The table holds density and mean nearest-neighbour distance for 9 crystals that contain gallium. The values come from LAK calculations run in VASP 6.6.1. The formula alone determines the mean atomic mass given in the table.

```
crystal     structure  density (g/cm³)  mean nearest-neighbour distance (Å)  mean atomic mass (u)
AlGa3Ir4        Im-3m           14.876                               2.6312                125.63
GaCo        CsCl type            8.897                               2.4985                 64.33
V6GaSi           Pm-3            6.137                               2.4154                 50.43
GaBAs2          P-4m2            5.127                               2.2443                 57.59
GaBN2            P3m1            5.092                               1.6632                 27.14
Al2GaInN4          Pm            5.047                               1.9312                 36.82
AlGa2B3N6        P31m            4.518                               1.6581                 23.57
GaP          wurtzite            3.980                               2.3895                 50.35
Al3Ga2InP6       P31m            3.316                               2.3987                 43.42
```

Of all entries, AlGa3Ir4 has the highest density, at 14.876 g/cm³, and Al3Ga2InP6 the lowest, at 3.316 g/cm³. As a rule, a higher mean atomic mass goes with a higher density, though not in every case. An exception: GaP, with mean atomic mass 50.35 u, has a density of 3.980 g/cm³, while GaBN2, with mean atomic mass 27.14 u, has 5.092 g/cm³. So GaP has the higher mean atomic mass, but its density is lower. GaP is less dense than GaBN2 although its atoms are heavier. The reason is that they take up more room: 21.0 Å³ against 8.9 Å³ per atom.